This table covers 12 crystals that contain indium and gives longitudinal speed of sound, Young's modulus, volume per atom and Poisson's ratio for each. The values come from GFN1-xTB calculations run in tblite 0.8.0.

\begin{tabular}{lrrrrr}
\hline
crystal & structure & longitudinal speed of sound (km/s) & Young's modulus (GPa) & volume per atom (Å³) & Poisson's ratio \\
\hline
In2AsP & Pmm2 & 4.1 & 50.3 & 27.272 & 0.360 \\
In7As2P5 & C2 & 4.3 & 56.6 & 26.960 & 0.350 \\
In5AsP4 & Cm & 4.5 & 61.8 & 26.863 & 0.340 \\
GaIn4AsP4 & Imm2 & 4.6 & 65.5 & 25.758 & 0.336 \\
Ga5InSbAs5 & P3m1 & 4.2 & 65.1 & 25.007 & 0.314 \\
AlIn2AsP2 & I-4m2 & 4.7 & 61.1 & 24.776 & 0.344 \\
Al2In3AsP4 & Cm & 5.0 & 72.5 & 24.026 & 0.316 \\
AlGa3InAs3P2 & Cm & 4.8 & 79.7 & 23.217 & 0.295 \\
AlGa3In2P6 & C2 & 5.5 & 89.5 & 23.204 & 0.293 \\
Ga3InP4 & P3m1 & 5.5 & 92.1 & 23.159 & 0.286 \\
AlGaInP3 & Imm2 & 5.7 & 86.7 & 23.144 & 0.298 \\
Al4GaInP6 & C222 & 6.3 & 89.2 & 22.345 & 0.289 \\
\hline
\end{tabular}

Sort the rows by Poisson's ratio, and the Young's modulus mostly falls. One exception is GaIn4AsP4. Its Poisson's ratio is higher than that of Ga5InSbAs5, 0.336 against 0.314. Yet its Young's modulus is higher, 65.5 GPa against 65.1 GPa.

Of the crystals, 7 contain gallium. Their mean Poisson's ratio is 0.302, against 0.342 for the others. The Poisson's ratio ranges from 0.286 for Ga3InP4 to 0.360 for In2AsP.